### Computed Young's modulus and maximum zone-centre phonon frequency without LO shift of crystals of space group Pnma

The Young's modulus and maximum zone-centre phonon frequency without LO shift of 19 crystals of space group Pnma, calculated at the PET-OMat-S level with UPET, are listed in the table.

```json
[
  {"crystal": "LiFeAsO4", "Young's modulus (GPa)": 98, "max. phonon at Γ, no LO shift (cm⁻¹)": 841},
  {"crystal": "MnCoB", "Young's modulus (GPa)": 371, "max. phonon at Γ, no LO shift (cm⁻¹)": 588},
  {"crystal": "SrMgO2", "Young's modulus (GPa)": 158, "max. phonon at Γ, no LO shift (cm⁻¹)": 547},
  {"crystal": "CoReP", "Young's modulus (GPa)": 364, "max. phonon at Γ, no LO shift (cm⁻¹)": 469},
  {"crystal": "NiReP", "Young's modulus (GPa)": 274, "max. phonon at Γ, no LO shift (cm⁻¹)": 432},
  {"crystal": "NiSi", "Young's modulus (GPa)": 166, "max. phonon at Γ, no LO shift (cm⁻¹)": 410},
  {"crystal": "LiNiP", "Young's modulus (GPa)": 139, "max. phonon at Γ, no LO shift (cm⁻¹)": 409},
  {"crystal": "PtSi", "Young's modulus (GPa)": 165, "max. phonon at Γ, no LO shift (cm⁻¹)": 407},
  {"crystal": "HfTaSi", "Young's modulus (GPa)": 224, "max. phonon at Γ, no LO shift (cm⁻¹)": 390},
  {"crystal": "TaVIr", "Young's modulus (GPa)": 162, "max. phonon at Γ, no LO shift (cm⁻¹)": 308},
  {"crystal": "ZnAsS", "Young's modulus (GPa)": 50, "max. phonon at Γ, no LO shift (cm⁻¹)": 298},
  {"crystal": "AgBiS", "Young's modulus (GPa)": 19, "max. phonon at Γ, no LO shift (cm⁻¹)": 295},
  {"crystal": "ZnBiS", "Young's modulus (GPa)": 24, "max. phonon at Γ, no LO shift (cm⁻¹)": 290},
  {"crystal": "CoPdAs", "Young's modulus (GPa)": 128, "max. phonon at Γ, no LO shift (cm⁻¹)": 289},
  {"crystal": "NiGe", "Young's modulus (GPa)": 135, "max. phonon at Γ, no LO shift (cm⁻¹)": 263},
  {"crystal": "CaCuBi", "Young's modulus (GPa)": 59, "max. phonon at Γ, no LO shift (cm⁻¹)": 201},
  {"crystal": "NaAgSe", "Young's modulus (GPa)": 44, "max. phonon at Γ, no LO shift (cm⁻¹)": 174},
  {"crystal": "ThNi", "Young's modulus (GPa)": 62, "max. phonon at Γ, no LO shift (cm⁻¹)": 166},
  {"crystal": "BaHfTe3", "Young's modulus (GPa)": 54, "max. phonon at Γ, no LO shift (cm⁻¹)": 162}
]
```

Among the crystals listed, LiFeAsO4 exhibits the highest maximum zone-centre phonon frequency without LO shift, at 841 cm⁻¹, while BaHfTe3 exhibits the lowest, at 162 cm⁻¹. A broad positive correlation between Young's modulus and maximum zone-centre phonon frequency without LO shift is observed, with a higher Young's modulus mostly going together with a higher maximum zone-centre phonon frequency without LO shift. This tendency is not followed by HfTaSi and LiFeAsO4. Although the Young's modulus of HfTaSi is higher (224 GPa against 98 GPa), its maximum zone-centre phonon frequency without LO shift of 390 cm⁻¹ is lower than the 841 cm⁻¹ of LiFeAsO4.